This table presents the work function and density of states near the Fermi level of 11 films that contain oxygen. The values were computed with PW91 using SIESTA. The underlying structures are those obtained from an earlier relaxation with PBEsol.

| crystal | crystal structure | film | work function (eV) | DOS within 0.2 eV of the Fermi level (states/eV per atom) |
|---|---|---|---|---|
| BaSrRuO4(100) | I4mm | 5.8 Å | 2.85 | 1.02 |
| WSO(100) | Cmmm | 6.9 Å | 5.07 | 0.78 |
| Mn3Fe2O5(001) | – | 11 Å, Fe at the surface | 3.32 | 0.78 |
| HfTaO4(101) | P4/mmm | 8.6 Å | 3.24 | 0.69 |
| Mn3Co2O5(001) | – | 11 Å, Co at the surface | 3.77 | 0.61 |
| CoPtO2(11-20) | R-3m | 7.0 Å | 4.44 | 0.58 |
| TiIrO4(010) | P2_1/c | 6.9 Å | 6.49 | 0.54 |
| TiTaO4(110) | I4_1md | 4.7 Å | 4.28 | 0.41 |
| WMoO4(100) | Cmmm | 13.9 Å | 5.42 | 0.40 |
| VO2(100) | P4_2/mnm | 6.8 Å | 5.70 | 0.38 |
| TiVO4(100) | P-42_1m | 4.6 Å | 5.10 | 0.33 |

A larger work function is usually accompanied by a lower density of states near the Fermi level in this table. Not every pair follows the trend. TiIrO4(010), whose work function is larger than that of TiVO4(100) (6.49 eV versus 5.10 eV), has a density of states near the Fermi level of 0.54 states/eV per atom, which is higher than the 0.33 states/eV per atom found for TiVO4(100). Although the work function of WSO(100) (5.07 eV) is close to that of TiVO4(100) (5.10 eV), the two differ markedly in density of states near the Fermi level, with 0.78 states/eV per atom and 0.33 states/eV per atom. The density of states near the Fermi level ranges from 0.33 states/eV per atom for TiVO4(100) to 1.02 states/eV per atom for BaSrRuO4(100).